## Films that contain oxygen, calculated mean nearest-neighbour distance and ionisation energy

The mean nearest-neighbour distance and ionisation energy given here for 13 films that contain oxygen were calculated, with PBE as the method and SIESTA as the code.

| crystal | crystal structure | film | mean nearest-neighbour distance (Å) | ionisation energy (eV) |
|---|---|---|---|---|
| HfO2(100) | P4_2/nmc | 9.0 Å | 2.06 | 4.94 |
| Sc2O3(0001) | – | 7 Å, O at the surface | 2.03 | 8.33 |
| HfSiO4(110) | F-43m | 5.8 Å | 1.70 | 7.71 |
| ZnO(10-10) | wurtzite | 14.2 Å | 1.96 | 5.67 |
| HfTiO4(100) | – | 8 Å, O at the surface | 1.91 | 6.73 |
| ZrHfO4(010) | Pmmn | 7.2 Å | 2.02 | 5.89 |
| Ba2LaTaO6(010) | C2/m | 6.1 Å | 2.15 | 4.17 |
| LaNbSi2O8(100) | I-4m2 | 3.4 Å | 1.75 | 6.58 |
| BaSrO2(11-20) | – | 8 Å, Ba at the surface | 2.42 | 2.20 |
| Na2O(111) | antifluorite | 12.8 Å | 2.43 | 2.75 |
| LiAlO2(001) | P4_12_12 | 9.4 Å | 1.79 | 6.30 |
| Li2O(111) | – | 13 Å, Li at the surface | 1.99 | 3.65 |
| Ta2O5(010) | Pmmn | 19.5 Å | 1.92 | 5.32 |

The ionisation energy ranges from 2.20 eV for BaSrO2(11-20) to 8.33 eV for Sc2O3(0001). As a rule, the ionisation energy tends to be lower where the mean nearest-neighbour distance is larger. Compare Sc2O3(0001) and LiAlO2(001): Sc2O3(0001) has a larger mean nearest-neighbour distance, 2.03 Å against 1.79 Å, and still its ionisation energy of 8.33 eV is higher than the 6.30 eV of LiAlO2(001).